# The density, elastic constant C13 and elastic constant C11 of crystals of space group P3m1

Using SevenNet and SevenNet-0, we calculated the density, elastic constant C13 and elastic constant C11 for 10 crystals of space group P3m1, and the table shows the results.

| crystal | density (g/cm³) | C13 (GPa) | C11 (GPa) |
|---|---|---|---|
| Zr4Hf2B5C | 7.67 | 126 | 277.8 |
| Fe2Co5Ni3 | 9.21 | 94 | 273.4 |
| AlGa3In2N6 | 5.88 | 99 | 262.1 |
| Hf2TiPb3O9 | 9.27 | 74 | 213.5 |
| InCoNi | 9.21 | 111 | 200.7 |
| LaYO3 | 5.99 | 80 | 194.4 |
| HfTiSO | 8.29 | 70 | 157.7 |
| YAl4BN6 | 3.69 | 111 | 138.9 |
| InNiAu | 12.26 | 96 | 133.7 |
| Al6AsP5 | 2.55 | 55 | 128.3 |

InNiAu has the highest density in the table, at 12.26 g/cm³, and Al6AsP5 the lowest, at 2.55 g/cm³. Whatever the density, the elastic constant C11 seems to go its own way in this table.

The density barely differs between AlGa3In2N6 (5.88 g/cm³) and LaYO3 (5.99 g/cm³), but the elastic constant C11 clearly does, at 262.1 GPa and 194.4 GPa. On average, the density is 4.04 g/cm³ for the 3 crystals that contain aluminium and 8.84 g/cm³ for the others.